### Calculated density, band gap and mean nearest-neighbour distance for crystals that contain carbon

Below you'll find 14 crystals that contain carbon with their density, band gap and mean nearest-neighbour distance. These are calculated values. The method was HSE06, run in VASP 6.6.1.

```
crystal	structure	density (g/cm³)	band gap (eV)	mean nearest-neighbour distance (Å)
Ta3WC4	Pm-3m	14.90	0.0	2.21
Si6Ge5C	P31m	3.97	0.7	2.18
Si7C	Pmm2	2.52	0.2	2.13
Si3GeC2	Cmc2_1	3.82	1.9	1.99
Mg2C3	Pnnm	2.25	2.4	1.67
Na2CO3	P6_3/mcm	2.67	6.3	1.67
Ca7MgC16	Fmmm	2.05	3.2	1.65
SrCN2	R-3m	3.06	4.4	1.58
Li2CO3	P6_3/mcm	2.53	5.8	1.57
MgC2	P4_2/mnm	2.11	3.8	1.55
Ca2HgC3N6	C2/m	3.83	2.7	1.53
CdCN2	R-3m	4.71	3.6	1.52
Mg2HgC3N6	C2/m	4.29	2.7	1.49
GeCO4	I-4	3.70	6.9	1.44
```

Crystals with a larger mean nearest-neighbour distance mostly have a smaller band gap. It is a tendency, not a strict rule. Against this, Na2CO3 has a larger mean nearest-neighbour distance than Mg2HgC3N6 (1.67 Å against 1.49 Å). Its band gap, 6.3 eV, is larger than that of Mg2HgC3N6, 2.7 eV.